# Crystals that contain magnesium: volume per atom, maximum zone-centre phonon frequency without LO shift and minimum optical phonon frequency

We look at 8 crystals that contain magnesium. The table gives their volume per atom, maximum zone-centre phonon frequency without LO shift and minimum optical phonon frequency. The values were calculated in UPET with PET-OMat-S. Note the mean atomic mass column. It is taken from the formula, not from the calculations.

| crystal | volume per atom (Å³) | max. phonon at Γ, no LO shift (cm⁻¹) | mean atomic mass (u) | min. optical phonon at Γ (cm⁻¹) |
|---|---|---|---|---|
| Mg2C (antifluorite) | 13.6 | 363.5 | 20 | 362.42 |
| MgCoF4 (Cmmm) | 11.7 | 487.2 | 27 | 39.30 |
| MgMn3Cu2O8 (R-3m) | 10.7 | 569.9 | 32 | -81.54 |
| Mg5Ag3 (Amm2) | 19.6 | 257.2 | 56 | 56.53 |
| MgZnSe2 (R-3m) | 20.2 | 252.2 | 62 | 37.08 |
| MgZrTlAg (F-43m) | 21.2 | 194.1 | 107 | 86.18 |
| MgCd4Te5 (I-4m2) | 36.0 | 257.4 | 111 | 28.67 |
| CeMgBiSb (P4/nmm) | 28.3 | 227.2 | 124 | 51.20 |

Crystals with a larger volume per atom mostly have a higher mean atomic mass as well. The trend fails for Mg2C and MgMn3Cu2O8. Their volume per atom values are 13.6 Å³ and 10.7 Å³. Their mean atomic mass values are 20 u and 32 u. The mean atomic mass of Mg2C is lower, although its volume per atom is larger. The volume per atom ranges from 10.7 Å³ for MgMn3Cu2O8 to 36.0 Å³ for MgCd4Te5.

A minus sign in the frequency column marks an imaginary frequency. The table contains at least one such entry. This tells us that the structure is not stable in this form.